### Crystals that contain tantalum compared by densities

The table lists the densities of 12 crystals that contain tantalum, calculated with r2SCAN in VASP. The mean atomic mass column is obtained from the formula, not from the calculations.

```
crystal      structure  density (g/cm³)  mean atomic mass (u)
Ta3Pt            Pm-3n             17.7                 184.5
Ta3WN4            Imm2             15.2                  97.8
Ta3VW2N6          Pmm2             14.1                  87.1
TaAlCoIr          P4mm             13.9                 114.8
TaNbW2C3           R3m             13.6                  96.8
Ti2TaAl2W3          C2             11.5                 110.3
HfTa2Nb2C5         R3m             11.4                  78.6
TiTa2C3          P-3m1             11.4                  74.3
Zr2TaNbN4           Cm              9.4                  64.0
Ta6NbSbN8O8         P1              7.9                  64.2
ZrTaNb2Si8        C222              6.3                  56.9
Ti2TaSi6          C222              5.8                  49.5
```

The density and the mean atomic mass tend to rise together. Ta3VW2N6 and Ti2TaAl2W3 go against this: Ta3VW2N6 has the higher density (14.1 g/cm³ against 11.5 g/cm³), yet its mean atomic mass is lower (87.1 u against 110.3 u). Ti2TaAl2W3 has heavier atoms than Ta3VW2N6, yet it is less dense. The reason is the volume per atom, which is 15.98 Å³ for Ti2TaAl2W3 and only 10.29 Å³ for Ta3VW2N6.